We start from a table of 11 crystals of space group P3m1. The columns give the formation energy and maximum zone-centre phonon frequency without LO shift, which were obtained from PET-OMAD-S calculations run in UPET 0.3.1. Unlike the other columns, the mean atomic mass was not calculated with the method above but worked out from the formula.

| crystal | formation energy (eV/atom) | mean atomic mass (u) | max. phonon at Γ, no LO shift (cm⁻¹) |
|---|---|---|---|
| ZrSi2Ge2C | 0.10 | 50.8 | 724 |
| AlInSbN | −0.01 | 69.4 | 656 |
| ZrSi4C5 | −0.11 | 26.4 | 878 |
| AlB2AsP2 | −0.15 | 30.9 | 726 |
| In6As5P | −0.19 | 91.2 | 310 |
| In3AsP2 | −0.20 | 80.2 | 320 |
| HgPbSeS | −0.25 | 129.7 | 240 |
| Al2GaIn3As6 | −0.27 | 76.5 | 353 |
| ZnCd3Te4 | −0.37 | 114.1 | 181 |
| Be2Cd4Te3Se3 | −0.40 | 90.6 | 512 |
| Zn2TeSe | −0.51 | 84.3 | 210 |

As a rule, maximum zone-centre phonon frequency without LO shift and formation energy move together in this table. A higher maximum zone-centre phonon frequency without LO shift tends to come with a higher formation energy, though not in every case. Compare Be2Cd4Te3Se3 and In6As5P. Be2Cd4Te3Se3 has the higher maximum zone-centre phonon frequency without LO shift, 512 cm⁻¹ against 310 cm⁻¹. But its formation energy, −0.40 eV/atom, is lower than the −0.19 eV/atom of In6As5P. The maximum zone-centre phonon frequency without LO shift alone does not settle the formation energy. For ZrSi2Ge2C and AlB2AsP2, the maximum zone-centre phonon frequency without LO shift is 724 cm⁻¹ and 726 cm⁻¹, nearly equal, but the formation energy is 0.10 eV/atom and −0.15 eV/atom.